Calculated with MACE-MPA-0 in MACE, the maximum zone-centre phonon frequency without LO shift, Debye temperature, bulk modulus and longitudinal speed of sound of 11 crystals of three elements are collected in the table below.

| crystal | max. phonon at Γ, no LO shift (cm⁻¹) | elastic Debye temperature (K) | bulk modulus (GPa) | longitudinal speed of sound (km/s) |
|---|---|---|---|---|
| HfCo2Cu (P3m1) | 225.12 | 204.26 | 114 | 3.7 |
| Th2AlAu3 (P-6m2) | 222.92 | 190.87 | 101 | 3.4 |
| CoNiRu (Pmm2) | 228.79 | 494.35 | 227 | 6.2 |
| Y2InTl5 (I4/mmm) | 119.78 | 167.24 | 50 | 2.8 |
| In4SiO8 (C2/m) | 846.83 | 365.70 | 97 | 5.1 |
| Ta3Nb4C7 (C2/m) | 639.60 | 637.64 | 353 | 7.7 |
| TiMnSb2 (P-3m1) | 195.48 | 275.19 | 59 | 4.0 |
| Ti2NbSi6 (C222) | 396.76 | 715.45 | 191 | 8.8 |
| InAuO2 (R-3m) | 531.90 | 270.06 | 108 | 4.1 |
| ZrVN2 (R-3m) | 452.83 | 581.59 | 223 | 7.2 |
| Hg3Sb2P4 (P-43m) | 203.19 | 131.78 | 46 | 3.0 |

Bulk modulus ranges from 46 GPa for Hg3Sb2P4 to 353 GPa for Ta3Nb4C7. Where the bulk modulus is higher, the longitudinal speed of sound tends to be higher too. Not every pair follows this. For HfCo2Cu, the bulk modulus is higher than for In4SiO8 (114 GPa against 97 GPa), but the longitudinal speed of sound is lower (3.7 km/s against 5.1 km/s).